## Calculated values: density, formation energy, density of states near the Fermi level and mean nearest-neighbour distance of crystals that contain copper

Listed below are the density, formation energy, density of states near the Fermi level and mean nearest-neighbour distance of 8 crystals that contain copper. All values were calculated with PBE in GPAW.

| crystal | structure | density (g/cm³) | formation energy (eV/atom) | DOS within 0.2 eV of the Fermi level (states/eV per atom) | mean nearest-neighbour distance (Å) |
|---|---|---|---|---|---|
| CuAuSn2 | P-6m2 | 9.61 | -0.118 | 0.4 | 2.688 |
| CuSnAs2 | I-42d | 5.57 | -0.007 | 0.5 | 2.460 |
| Cu3Ag3Bi2 | Pmm2 | 10.09 | 0.145 | 0.4 | 2.744 |
| RbKCu2F6 | Fm-3m | 4.36 | -2.051 | 0.4 | 2.228 |
| TiNbCu2 | P-6m2 | 7.39 | 0.167 | 1.1 | 2.741 |
| ZrCu5 | F-43m | 8.22 | -0.131 | 0.6 | 2.576 |
| InCu6Bi | Pmm2 | 9.41 | 0.078 | 0.3 | 2.621 |
| GaCuAg5Sn | Pmm2 | 9.29 | 0.003 | 0.3 | 2.840 |

Where the mean nearest-neighbour distance is larger, the formation energy is mostly higher as well. One exception is GaCuAg5Sn, whose mean nearest-neighbour distance (2.840 Å) is larger than that of TiNbCu2 (2.741 Å) while its formation energy (0.003 eV/atom) is lower than that of TiNbCu2 (0.167 eV/atom). The formation energy ranges from -2.051 eV/atom for RbKCu2F6 to 0.167 eV/atom for TiNbCu2.

Volumes from PBE are typically slightly larger than measured ones, which makes the densities slightly too low.